## Computed layer spacing and mean nearest-neighbour distance for a set of sheets that contain bromine

The layer spacing and mean nearest-neighbour distance in this table belong to 9 sheets that contain bromine and result from calculations with MACE-MPA-0+D3(BJ) in MACE 0.3.16.

| crystal | form | layer spacing (Å) | mean nearest-neighbour distance (Å) |
|---|---|---|---|
| ZrBrN | 2 layers | 8.5162 | 2.360 |
| NiBrCl | parallel, Cl over Ni | 6.1220 | 2.445 |
| NiBr2 | 4 layers | 6.1106 | 2.525 |
| CrBr2 | 4 layers | 6.1336 | 2.534 |
| Bi4BrCl3O4 | 2 layers | 7.4241 | 2.579 |
| LiBiBr2Cl2 | 5 layers | 4.9501 | 2.668 |
| InSb2Se4Br | 2 layers | 5.9570 | 2.694 |
| ZrAsBr | 3 layers | 6.1763 | 2.694 |
| Sb4AsTe4Br | 2 layers | 9.8593 | 2.912 |

The mean nearest-neighbour distance and the layer spacing show no clear relation in this table. The layer spacing is largest for Sb4AsTe4Br, at 9.8593 Å, and smallest for LiBiBr2Cl2, at 4.9501 Å.